# Maximum shift of a host atom, outward shift of the neighbours and defect formation energy of point defects in crystals that contain germanium

Calculations with PET-OMAD-S in UPET gave maximum shift of a host atom, outward shift of the neighbours and defect formation energy for 10 point defects in crystals that contain germanium, as tabulated below.

```
crystal	crystal structure	defect	max. shift of a host atom (Å)	mean outward shift of neighbours (Å)	defect formation energy (eV)
La2ZnPtGe2	P-6m2	La vacancy, cell of 23 atoms	0.151	0.008	3.78
Si2GeSnC2	P3m1	Si-on-Sn antisite (site 2 of 2), cell of 36 atoms	0.240	-0.219	-1.65
SiGe7Sn4	P3m1	Ge-on-Sn antisite (site 1 of 4), cell of 36 atoms	0.181	-0.137	-0.09
GeSb2Te2Se2	–	Sb vacancy (next to 6 Te), sheet, cell of 27 atoms	0.527	-0.226	0.60
Ge7Pb	P3m1	Ge vacancy (site 2 of 7), cell of 31 atoms	0.517	-0.424	1.96
WMoSi2Ge2	P4mm	Ge-on-Si antisite (next to 5 Ge, 4 Mo and 1 W), cell of 24 atoms	0.025	0.019	0.53
Ge3TeSeS	P3m1	Te vacancy, cell of 23 atoms	0.564	-0.170	1.72
Si5Ge7	R3	Si vacancy (site 3 of 5), cell of 23 atoms	0.364	-0.343	2.62
Si4Ge	R3m	Si vacancy (site 4 of 8), cell of 39 atoms	1.103	-0.476	3.02
Si7Ge	Amm2	Si vacancy (site 1 of 5), cell of 31 atoms	2.006	-0.573	2.87
```

At the top of the maximum shift of a host atom range is the Si vacancy in Si7Ge with 2.006 Å. At the bottom is the Ge-on-Si antisite in WMoSi2Ge2 with 0.025 Å. Outward shift of the neighbours generally runs against maximum shift of a host atom: crystals whose maximum shift of a host atom is larger mostly have a smaller outward shift of the neighbours. The Te vacancy in Ge3TeSeS and the Si vacancy in Si5Ge7 run against this tendency. The Te vacancy in Ge3TeSeS has the larger maximum shift of a host atom, 0.564 Å against 0.364 Å, yet its outward shift of the neighbours is larger: -0.170 Å against -0.343 Å.